**Computed densities of states near the Fermi level, crystals of space group Pm**

The table lists the densities of states near the Fermi level of 7 crystals of space group Pm, calculated with LDA in GPAW. The geometries used here come from an earlier relaxation with PBEsol. The column for mean atomic mass follows directly from each formula and involves no calculation of the crystal.

```
crystal	mean atomic mass (u)	DOS within 0.2 eV of the Fermi level (states/eV per atom)
TiNiPt2Si4	76	0.6
CoNi3SiGe3	60	0.3
AuPt	196	0.8
Ti2TaNi2Si3	60	0.9
CoPt3SiGe3	111	0.3
CoPd3SiGe3	78	0.3
Co2NiPtB4	52	0.5
```

Sorting by density of states near the Fermi level gives no clear ordering of the mean atomic mass.